Computed mean nearest-neighbour distance and Fermi velocity for crystals that contain germanium

The mean nearest-neighbour distance and Fermi velocity shown here for 7 crystals that contain germanium were not measured but calculated, with PBE as implemented in VASP 6.6.1. Unlike the other columns, the mean atomic mass was derived from the formula of each crystal rather than calculated.

```json
[
  {"crystal": "GePb", "structure": "I-4m2", "mean atomic mass (u)": 139.91, "mean nearest-neighbour distance (Å)": 2.9802, "mean Fermi velocity (×10⁵ m/s)": 11.18},
  {"crystal": "W2SiGe", "structure": "Pmmm", "mean atomic mass (u)": 117.10, "mean nearest-neighbour distance (Å)": 2.5900, "mean Fermi velocity (×10⁵ m/s)": 6.26},
  {"crystal": "GeSb", "structure": "rock salt", "mean atomic mass (u)": 97.19, "mean nearest-neighbour distance (Å)": 2.9101, "mean Fermi velocity (×10⁵ m/s)": 14.00},
  {"crystal": "NbTlGeC", "structure": "R3m", "mean atomic mass (u)": 95.48, "mean nearest-neighbour distance (Å)": 2.4485, "mean Fermi velocity (×10⁵ m/s)": 5.74},
  {"crystal": "GaGe", "structure": "zinc blende", "mean atomic mass (u)": 71.18, "mean nearest-neighbour distance (Å)": 2.5097, "mean Fermi velocity (×10⁵ m/s)": 7.27},
  {"crystal": "Ti2SiGe", "structure": "P4/mmm", "mean atomic mass (u)": 49.11, "mean nearest-neighbour distance (Å)": 2.7375, "mean Fermi velocity (×10⁵ m/s)": 3.76},
  {"crystal": "ZrGeN2", "structure": "P-6m2", "mean atomic mass (u)": 47.97, "mean nearest-neighbour distance (Å)": 2.3059, "mean Fermi velocity (×10⁵ m/s)": 2.53}
]
```

The mean nearest-neighbour distance and the Fermi velocity tended to rise together: where the mean nearest-neighbour distance was larger, the Fermi velocity was usually higher as well. A comparison of Ti2SiGe and GaGe gave a contrary result: Ti2SiGe had a larger mean nearest-neighbour distance (2.7375 Å, against 2.5097 Å for GaGe), but its Fermi velocity was lower (3.76 ×10⁵ m/s, against 7.27 ×10⁵ m/s). Among these crystals, ZrGeN2 had the smallest mean nearest-neighbour distance (2.3059 Å) and GePb the largest (2.9802 Å).